The table below lists the maximum atomic spin moment, density of states near the Fermi level and degree of spin polarisation near the Fermi level of 14 crystals of three elements, as calculated with r2SCAN+rVV10 in VASP. Before the present calculations, all structures were relaxed with PBEsol. Of the quantities listed, only the mean atomic mass is obtained from the formula rather than from the calculations.

| crystal | structure | max. spin moment of an atom (μB) | mean atomic mass (u) | DOS within 0.2 eV of the Fermi level (states/eV per atom) | degree of spin polarisation (%) |
|---|---|---|---|---|---|
| TbInAu2 | Heusler | 5.863 | 166.9 | 0.54 | 36.48 |
| FeNi2Pt | Pmma | 3.289 | 92.1 | 0.56 | 55.20 |
| CoCu6Pt | P-6m2 | 1.895 | 79.4 | 0.48 | 37.29 |
| NdIrO3 | cubic perovskite | 3.060 | 76.9 | 1.32 | 76.22 |
| MnNi2Sb | Heusler | 3.843 | 73.5 | 0.48 | 14.81 |
| MnWB2 | Amm2 | 2.547 | 65.1 | 0.32 | 4.68 |
| MnPdSi | P-62m | 3.030 | 63.1 | 0.52 | 58.81 |
| Fe2Co3Ni3 | P-4m2 | 2.968 | 58.1 | 0.64 | 56.89 |
| Fe5Co4Ni | P4/mmm | 3.004 | 57.4 | 0.63 | 60.12 |
| NaPrS2 | R-3m | 1.892 | 57.0 | 2.06 | 100.00 |
| MnFe2Co2 | Immm | 3.157 | 56.9 | 0.65 | 49.21 |
| GaFe2P | P2_1 | 1.546 | 53.1 | 0.58 | 33.86 |
| TiNb2O6 | P-3m1 | 0.652 | 36.6 | 0.93 | 6.88 |
| MgCuO2 | P3m1 | 0.601 | 30.0 | 0.43 | 73.47 |

A tendency can be seen in the table: a larger maximum atomic spin moment mostly comes with a higher mean atomic mass. An exception is MnFe2Co2. Its maximum atomic spin moment of 3.157 μB exceeds the 1.895 μB of CoCu6Pt, but its mean atomic mass, 56.9 u, is lower than that of CoCu6Pt, 79.4 u. The maximum atomic spin moment is largest for TbInAu2, at 5.863 μB, and smallest for MgCuO2, at 0.601 μB.